**Calculated surface energy and mean nearest-neighbour distance for films that contain copper**

The numbers below are calculated, not measured: surface energy and mean nearest-neighbour distance for 18 films that contain copper, obtained with r2SCAN in the unnamed code.

| crystal | crystal structure | film | surface energy (J/m²) | mean nearest-neighbour distance (Å) |
|---|---|---|---|---|
| Cu2O(111) | Pn-3m | 4.9 Å | 1.0 | 1.824 |
| GaCuO2(10-10) | R-3m | 4.3 Å | 2.0 | 1.831 |
| CuBSe2(110) | I-42d | 3.7 Å | 0.2 | 2.055 |
| Ba2CuO3(100) | Immm | 3.8 Å | 0.7 | 2.125 |
| Sr2FeCuSO3(100) | P4/nmm | 7.7 Å | 0.9 | 2.141 |
| Cu2SiSe3(010) | Cc | 5.8 Å | 0.3 | 2.307 |
| HfCu2Se3(110) | C2/m | 11.2 Å | 0.6 | 2.402 |
| NiCu2(010) | Immm | 7.0 Å | 2.1 | 2.450 |
| Cu3Pt(111) | Cu3Au type | 4.3 Å | 1.7 | 2.546 |
| AlCuAg(100) | I4mm | 7.9 Å | 1.4 | 2.548 |
| AlCu(100) | C2/m | 11.3 Å | 1.4 | 2.550 |
| Cu3SbTe4(100) | I-42m | 15.1 Å | 0.5 | 2.564 |
| CuSn(10-10) | NiAs type | 10.7 Å | 0.9 | 2.567 |
| ZnCuAgPt(110) | Pmm2 | 4.5 Å | 1.2 | 2.598 |
| Cu2Sn3(0001) | P6_3/mmc | 6.3 Å | 0.7 | 2.654 |
| CuBi(11-20) | NiAs type | 6.6 Å | 0.7 | 2.661 |
| CuAuPdSn2(11-20) | P3m1 | 4.4 Å | 0.7 | 2.667 |
| Zr2Cu(001) | I4/mmm | 11.0 Å | 2.3 | 2.816 |

The largest mean nearest-neighbour distance in the table belongs to Zr2Cu(001) (2.816 Å). The smallest belongs to Cu2O(111) (1.824 Å). In this table I can't see any clear relation between surface energy and mean nearest-neighbour distance.